Crystals that contain copper: Young's modulus and elastic constant C12

For 12 crystals that contain copper I calculated Young's modulus and elastic constant C12 with SevenNet-l3i5. The runs were done in SevenNet 0.13.0, and the results are in the table.

```
crystal    structure  Young's modulus (GPa)  C12 (GPa)
CuPd2Sn3        R-3c                     40      96.96
ZrCuP          P-62m                    121     101.51
AlCuIrRu        P4mm                    174     166.71
InCu2N          R-3m                     40      93.15
CoCuPt2        I-4m2                    131     233.63
AlInCu2S4      P-3m1                     44      35.34
Al4CdCuO8      F-43m                    152     155.67
CdCu2SnO4      P-3m1                     61      62.73
CoNiCu3Pt       P4mm                    130     112.36
Cu2AgPt          R3m                    130     169.18
Zr4CuHg       P4/mmm                     59      77.91
GaCuO2          P3m1                     61      91.05
```

With Young's modulus at 131 GPa and 130 GPa, CoCuPt2 and CoNiCu3Pt are almost equal there, yet their elastic constant C12 differs: 233.63 GPa against 112.36 GPa. Elastic constant C12 tends to follow Young's modulus: the entries with a higher Young's modulus mostly show a higher elastic constant C12. Compare CdCu2SnO4 with CuPd2Sn3: Young's modulus 61 GPa against 40 GPa, so CdCu2SnO4 has the higher Young's modulus. Its elastic constant C12, 62.73 GPa, is still lower than the 96.96 GPa of CuPd2Sn3. The 3 crystals that contain platinum have a mean Young's modulus of 130 GPa, the rest a mean of 84 GPa.